# Films that contain indium: minimum direct gap and electron affinity

This entry collects 7 films that contain indium. For each one, the minimum direct gap and electron affinity were calculated with PBEsol+D3(BJ), and the runs were done in Quantum ESPRESSO 7.5. The crystal structures were relaxed beforehand with PBEsol, a different method from the one used for the values here.

| crystal | crystal structure | film | minimum direct gap (eV) | electron affinity (eV) |
|---|---|---|---|---|
| InHO2(100) | Pmn2_1 | 9.9 Å | 1.7 | 4.9 |
| In2O3(0001) | R-3c | 14.6 Å | 1.2 | 5.2 |
| Ga2InN3(110) | Cmc2_1 | 9.9 Å | 1.1 | 4.5 |
| Ga3In3SbAs5(100) | – | 12 Å, Sb at the surface | 0.9 | 4.0 |
| GaInAs2(100) | – | 12 Å, As at the surface | 0.9 | 4.1 |
| InSb(110) | – | 9 Å, Sb at the surface | 0.8 | 3.9 |
| In2SbAs(110) | – | 9 Å, As at the surface | 0.6 | 4.1 |

The minimum direct gap spans a range from 0.6 eV for In2SbAs(110) up to 1.7 eV for InHO2(100), which mark the smallest and largest values in the set. There is a general tendency for a larger electron affinity to go with a larger minimum direct gap. Do not expect it to hold for every pair. In2SbAs(110) runs against this trend. Its electron affinity is larger than that of Ga3In3SbAs5(100) (4.1 eV against 4.0 eV), yet its minimum direct gap is smaller (0.6 eV against 0.9 eV). Averaged over the 3 crystals that contain antimony, the minimum direct gap is 0.8 eV, compared with 1.2 eV for the rest.